### Calculated band gap and effective electron mass of crystals that contain silicon

Calculations with PBEsol in SIESTA gave the band gap and effective electron mass of the 8 crystals that contain silicon in this table. Before these calculations, the crystal structures were relaxed with HSE06. The mean atomic mass is not a calculated result. It follows from the formula.

<table>
<tr><th>crystal</th><th>structure</th><th>band gap (eV)</th><th>mean atomic mass (u)</th><th>electron mass (mₑ)</th></tr>
<tr><td>Si3Ge3N8</td><td>C2</td><td>3.121</td><td>29.59</td><td>0.455</td></tr>
<tr><td>SrSiO3</td><td>cubic perovskite</td><td>2.856</td><td>32.74</td><td>0.442</td></tr>
<tr><td>Si3Sn3N8</td><td>C2</td><td>1.421</td><td>39.46</td><td>0.267</td></tr>
<tr><td>ZnAg2SiTe4</td><td>I-4</td><td>0.717</td><td>102.45</td><td>0.080</td></tr>
<tr><td>Hf3Si3N8</td><td>C2</td><td>1.730</td><td>52.27</td><td>0.644</td></tr>
<tr><td>CdAg2SiTe4</td><td>I-42m</td><td>0.301</td><td>108.33</td><td>0.051</td></tr>
<tr><td>Si2N2O</td><td>Cmc2_1</td><td>5.149</td><td>20.04</td><td>0.519</td></tr>
<tr><td>ZnSiN2</td><td>Pna2_1</td><td>3.601</td><td>30.37</td><td>0.351</td></tr>
</table>

Where the effective electron mass is larger, the band gap tends to be larger as well. Hf3Si3N8 and ZnSiN2 go against it. Although the effective electron mass of Hf3Si3N8 (0.644 mₑ) is larger than that of ZnSiN2 (0.351 mₑ), its band gap (1.730 eV) is smaller than the 3.601 eV of ZnSiN2.